# Computed minimum direct gaps for crystals of space group R3m that contain selenium

Using Quantum ESPRESSO 7.5, the minimum direct gaps of 6 crystals of space group R3m that contain selenium were calculated with PBEsol. The results are tabulated below. All structures had previously been relaxed using PBE. The mean atomic mass is derived from the chemical formula rather than from the calculations.

```
crystal     minimum direct gap (eV)  mean atomic mass (u)
Mg5Se2S3                       2.53                  37.6
Mg3ZnTe3Se                     1.59                  75.0
Mg3Cd5SeS7                     1.21                  58.6
Zn3Cd5SeS7                     0.92                  66.3
Cd5SeS4                        0.53                  76.9
Zn5Te3Se2                      0.41                  86.8
```

In general, the minimum direct gap is smaller where the mean atomic mass is higher. Not all crystals follow this pattern. For Mg3ZnTe3Se, the mean atomic mass is 75.0 u and thus higher than the 58.6 u of Mg3Cd5SeS7, while the minimum direct gap of Mg3ZnTe3Se (1.59 eV) is larger than that of Mg3Cd5SeS7 (1.21 eV).